Values of mean nearest-neighbour distance and elastic constant C13 calculated for crystals of two elements

Below are the mean nearest-neighbour distance and elastic constant C13 of 9 crystals of two elements, obtained from MACE-MPA-0 calculations in MACE.

```
crystal  structure  mean nearest-neighbour distance (Å)  C13 (GPa)
Si3N4       P6_3/m                               1.7422      118.8
HfO2      P4_2/nmc                               2.0621       43.0
Si4Pb        I-4m2                               2.4455       51.0
Co2Ir       I4/mmm                               2.5324      195.5
NiSb     NiAs type                               2.6109       62.7
Al2Cu       I4/mmm                               2.6284       66.6
NbMo3         R-3m                               2.7603      238.5
Nb3Al         R-3m                               2.8088      132.8
SrGa2       P6/mmm                               2.8342       19.8
```

- NbMo3 has the highest elastic constant C13 in the table, at 238.5 GPa, and SrGa2 the lowest, at 19.8 GPa.
- No consistent trend links the elastic constant C13 to the mean nearest-neighbour distance here.
- Nb3Al and SrGa2 have nearly the same mean nearest-neighbour distance, 2.8088 Å and 2.8342 Å, but clearly different values of elastic constant C13, 132.8 GPa and 19.8 GPa.